**The net spin moment per atom, volume per atom and band gap on the k-point mesh of crystals of space group Pmmn**

Below are calculated values for 11 crystals of space group Pmmn. The table gives the net spin moment per atom, volume per atom and band gap on the k-point mesh, computed with PBE+U in VASP 6.6.1. Gaps under 0.1 eV are given as zero. The mean atomic mass is not a result of the calculations. It follows from the formula.

```
crystal     net moment per atom (μB)  mean atomic mass (u)  volume per atom (Å³)  gap on the k-point mesh (eV)
RbFeF4                          0.00                 36.22                  16.2                           3.6
ZnCdFe4O8                       0.00                 37.80                  11.9                           1.8
NaNbV2O8                        0.00                 28.81                  13.4                           1.4
VCdCoO4                         0.57                 40.90                  12.3                           1.1
BaFeRhO4                        0.00                 51.44                  14.5                           0.9
CsNa2FeO3                       0.00                 40.39                  18.4                           0.7
GdGaIn5Pt3                      0.72                138.63                  21.7                           0.0
Sr4VCoO8                        0.17                 42.02                  13.6                           0.0
EuIn3AuHg2                      1.02                156.37                  26.0                           0.0
BaV2NiO7                        0.25                 37.26                  15.2                           0.0
MnCdCoO4                        0.86                 41.47                  12.0                           0.0
```

Of the crystals in the table, 4 contain iron. They average 0.00 μB in net spin moment per atom. The remaining crystals average 0.51 μB. Crystals with a larger band gap on the k-point mesh mostly have a smaller net spin moment per atom. VCdCoO4 and CsNa2FeO3 go against this. VCdCoO4 has a larger band gap on the k-point mesh (1.1 eV against 0.7 eV), yet its net spin moment per atom is larger (0.57 μB against 0.00 μB).

Some of these crystals exist only on paper. The calculations do not show whether all of them can be made.